Computed shear modulus, elastic constant C13 and elastic constant C12 for crystals that contain zinc

Calculated values, r2SCAN+D3(BJ) in the unnamed plane-wave code: shear modulus, elastic constant C13 and elastic constant C12 for 9 crystals that contain zinc, one row per crystal.

```
crystal             shear modulus (GPa)  C13 (GPa)  C12 (GPa)
Sc3ZnGaCdO8 (R3m)                  63.7      108.0        130
Zn2Cd4TeS5 (P3m1)                  19.6       43.4         48
Zn3TeS2 (I-4m2)                    31.1       55.9         32
ZnSiN2 (P-6m2)                     76.6      149.7        224
ZnGaIn3CdO8 (R3m)                  56.2      109.0        129
ZnI2 (P4_2/nmc)                     8.6        8.7          1
ZnHgSeS (R3m)                      20.0       45.2         44
Zn2Hg2TeSe2S (R3m)                 18.8       39.4         42
ZnHgTeSe (R3m)                     18.6       34.5         39
```

The shear modulus and the elastic constant C13 tend to rise together in this table, although a few rows break the pattern. One exception is Sc3ZnGaCdO8: its shear modulus is higher than that of ZnGaIn3CdO8 (63.7 GPa against 56.2 GPa), yet its elastic constant C13 is lower (108.0 GPa against 109.0 GPa). Mean shear modulus: 19.1 GPa over the 3 crystals that contain selenium, 42.6 GPa over all others.